We calculated the volume per atom and density of 8 crystals of three elements with TM, using VASP, and collect the results here. Unlike the other columns, the mean atomic mass is taken from the formula rather than calculated.

```json
[
  {"crystal": "Rb2WCl6", "structure": "Fm-3m", "mean atomic mass (u)": 63.05, "volume per atom (Å³)": 26.053, "density (g/cm³)": 4.02},
  {"crystal": "LaZnSi", "structure": "P6_3/mmc", "mean atomic mass (u)": 77.46, "volume per atom (Å³)": 21.871, "density (g/cm³)": 5.88},
  {"crystal": "MgScGa", "structure": "half-Heusler", "mean atomic mass (u)": 46.33, "volume per atom (Å³)": 21.818, "density (g/cm³)": 3.53},
  {"crystal": "GaCuSe2", "structure": "I-42d", "mean atomic mass (u)": 72.80, "volume per atom (Å³)": 21.535, "density (g/cm³)": 5.61},
  {"crystal": "TiTaSi", "structure": "P4/nmm", "mean atomic mass (u)": 85.63, "volume per atom (Å³)": 16.361, "density (g/cm³)": 8.69},
  {"crystal": "BaZrO3", "structure": "cubic perovskite", "mean atomic mass (u)": 55.31, "volume per atom (Å³)": 14.887, "density (g/cm³)": 6.17},
  {"crystal": "TiPtSi", "structure": "Pnma", "mean atomic mass (u)": 90.34, "volume per atom (Å³)": 14.574, "density (g/cm³)": 10.29},
  {"crystal": "NbAuN2", "structure": "R-3m", "mean atomic mass (u)": 79.47, "volume per atom (Å³)": 13.237, "density (g/cm³)": 9.97}
]
```

Of all the crystals listed, TiPtSi has the highest density (10.29 g/cm³) and MgScGa the lowest (3.53 g/cm³). The mean atomic mass and the density tend to move in the same direction here, so crystals with a higher mean atomic mass generally have a higher density. Compare GaCuSe2 and BaZrO3. The mean atomic mass is higher for GaCuSe2 (72.80 u against 55.31 u), but the density of GaCuSe2 is lower (5.61 g/cm³ against 6.17 g/cm³), contrary to the trend. Although GaCuSe2 has heavier atoms than BaZrO3, its density is lower. This is because its volume per atom is larger, 21.535 Å³ compared with 14.887 Å³. Taking only the 3 crystals that contain silicon, the mean density is 8.29 g/cm³. The remaining crystals average 5.86 g/cm³.